# Calculated values of band gap and volume per atom for crystals that contain sulfur

The following table reports calculated band gap and volume per atom for 10 crystals that contain sulfur, obtained with PW91 in SIESTA.

| crystal | band gap (eV) | volume per atom (Å³) |
|---|---|---|
| Be4CdS5 (R3m) | 1.863 | 16.4 |
| LiS (P-62m) | 0.000 | 17.4 |
| BaPbSO5 (Cm) | 3.206 | 17.5 |
| PdS2 (Pa-3) | 0.000 | 17.7 |
| ScS (rock salt) | 0.000 | 17.7 |
| Mg5Zn3S8 (R3m) | 0.777 | 17.8 |
| ZrS (NiAs type) | 0.000 | 17.8 |
| Ta2NbWS8 (P2/m) | 0.000 | 19.2 |
| AlAgSeS (I2_12_12_1) | 1.560 | 23.7 |
| KS (P-62m) | 1.349 | 31.0 |

The volume per atom does not follow the band gap in any clear way across the table. Of all entries, the volume per atom is largest for KS, at 31.0 Å³, and smallest for Be4CdS5, at 16.4 Å³.